This exercise uses calculated data for 6 point defects in crystals that contain lithium. The table gives change in volume per atom and distance to the site's neighbours, obtained with SCAN in GPAW 26.7.0.

| crystal | crystal structure | defect | change in volume (%) | mean distance to neighbours (Å) |
|---|---|---|---|---|
| Ba2LiOsO6 | Fm-3m | 16.7% S | 14.70 | 2.32 |
| LiI | rock salt | Br-doped, cell of 32 atoms | -1.43 | 2.87 |
| Li2S | antifluorite | Cd-doped, cell of 48 atoms | 2.78 | 2.71 |
| NaLiSc2Te4 | P4/mmm | 25% Br | -2.99 | 2.95 |
| Li2Si | R-3m | Cd-doped, cell of 24 atoms | 0.03 | 2.90 |
| Li2CdPd | Heusler | 25% In | 0.25 | 2.70 |

A tendency appears when we sort by the change in volume per atom. As the change in volume per atom becomes larger, the distance to the site's neighbours mostly becomes smaller. Cd-doped Li2S and Li2CdPd with 25% In run against this tendency. Although Cd-doped Li2S has the larger change in volume per atom (2.78 %, compared with 0.25 % for Li2CdPd with 25% In), its distance to the site's neighbours of 2.71 Å is larger than the 2.70 Å of Li2CdPd with 25% In. Look at the column for the change in volume per atom. Its largest entry, 14.70 %, is that of Ba2LiOsO6 with 16.7% S. Its smallest entry, -2.99 %, is that of NaLiSc2Te4 with 25% Br.